The table lists the change in volume per atom, substitution energy and distance to the site's neighbours of 7 point defects in crystals that contain molybdenum, calculated with MACE-MPA-0 in MACE 0.3.16.

```
crystal,crystal structure,defect,change in volume (%),substitution energy (eV),mean distance to neighbours (Å)
NbMoN2,P-6m2,"Sb-doped, cell of 36 atoms",1.402,4.667,2.2109
WMo2C3,P-6m2,"Hf-doped, cell of 24 atoms",2.098,-0.025,2.2515
AlRu2Mo,Heusler,"Ga-doped, cell of 32 atoms",0.155,0.777,2.6601
Co2Mo,I4_1/amd,"Ta-doped, −1.2% biaxial strain in the (001) plane, cell of 24 atoms",0.667,-0.761,2.7754
TiTaMo6,P4/mmm,"Zr-doped, cell of 32 atoms",0.955,0.593,2.7885
Al10WMo,P312,"In-doped, cell of 36 atoms",1.167,1.102,2.8378
Al4RuMo,Cmmm,"Zn-doped, cell of 36 atoms",0.020,0.919,2.8472
```

Of all entries, Sb-doped NbMoN2 has the highest substitution energy (4.667 eV) and Ta-doped Co2Mo the lowest substitution energy (-0.761 eV). There is no clear link between change in volume per atom and substitution energy here.